# Table of change in volume per atom and distance to the site's neighbours for nitrogen-doped crystals that contain germanium

For 7 nitrogen-doped crystals that contain germanium, the change in volume per atom and distance to the site's neighbours were calculated with PBE in CP2K 2026.2. The results follow.

| crystal | crystal structure | defect | change in volume (%) | mean distance to neighbours (Å) |
|---|---|---|---|---|
| Ge | diamond | N-doped, cell of 32 atoms | −3.03 | 2.160 |
| Si5Ge3 | P-43m | N-doped, cell of 32 atoms | −2.96 | 2.127 |
| Si2GeC | P6_3mc | N-doped, cell of 32 atoms | 0.78 | 2.081 |
| SiGe | zinc blende | N-doped, cell of 32 atoms | −4.00 | 2.035 |
| Si8Ge3C5 | P-4 | N-doped, cell of 32 atoms | −0.18 | 2.074 |
| Si3Ge5 | P-43m | N-doped, cell of 32 atoms | −3.13 | 2.153 |
| Zr2Ge2PCl | P4mm | N-doped, cell of 24 atoms | −1.99 | 2.590 |

Sorting by distance to the site's neighbours gives no consistent order in change in volume per atom.